## Calculated maximum atomic spin moment and maximum zone-centre phonon frequency without LO shift of crystals that contain manganese

Using VASP 6.6.1 with PBE, the maximum atomic spin moment and maximum zone-centre phonon frequency without LO shift were calculated for 15 crystals that contain manganese, and the table below gives the values.

<table>
<tr><th>crystal</th><th>structure</th><th>max. spin moment of an atom (μB)</th><th>max. phonon at Γ, no LO shift (cm⁻¹)</th></tr>
<tr><td>MnCd3O4</td><td>Pm-3m</td><td>4.47</td><td>388.1</td></tr>
<tr><td>MnCdS2</td><td>P3m1</td><td>4.36</td><td>290.1</td></tr>
<tr><td>MnHgS2</td><td>P3m1</td><td>4.35</td><td>282.1</td></tr>
<tr><td>MnCdTe2</td><td>R3m</td><td>4.30</td><td>176.7</td></tr>
<tr><td>MnCdTe2</td><td>Pmn2_1</td><td>4.29</td><td>184.5</td></tr>
<tr><td>Y2MnSe4</td><td>spinel</td><td>4.29</td><td>224.9</td></tr>
<tr><td>MgMnO2</td><td>Cm</td><td>4.22</td><td>532.8</td></tr>
<tr><td>MnAu</td><td>CsCl type</td><td>3.88</td><td>161.0</td></tr>
<tr><td>CaMn2Sb2</td><td>P-3m1</td><td>3.83</td><td>217.4</td></tr>
<tr><td>MnFePd2</td><td>P4/mmm</td><td>3.75</td><td>232.4</td></tr>
<tr><td>Mg2MnIn</td><td>Heusler</td><td>3.73</td><td>216.3</td></tr>
<tr><td>MnTlNi2</td><td>Heusler</td><td>3.66</td><td>197.4</td></tr>
<tr><td>LiMn2CuO4</td><td>P-1</td><td>3.66</td><td>710.0</td></tr>
<tr><td>Ba2MnSnO6</td><td>P-3m1</td><td>2.76</td><td>600.5</td></tr>
<tr><td>MnSi2</td><td>I4/mmm</td><td>1.03</td><td>484.2</td></tr>
</table>

Of all the entries, LiMn2CuO4 reaches the highest maximum zone-centre phonon frequency without LO shift and MnAu the lowest maximum zone-centre phonon frequency without LO shift, at 710.0 cm⁻¹ and 161.0 cm⁻¹ respectively. Comparing maximum atomic spin moment with maximum zone-centre phonon frequency without LO shift across the table reveals no clear pattern.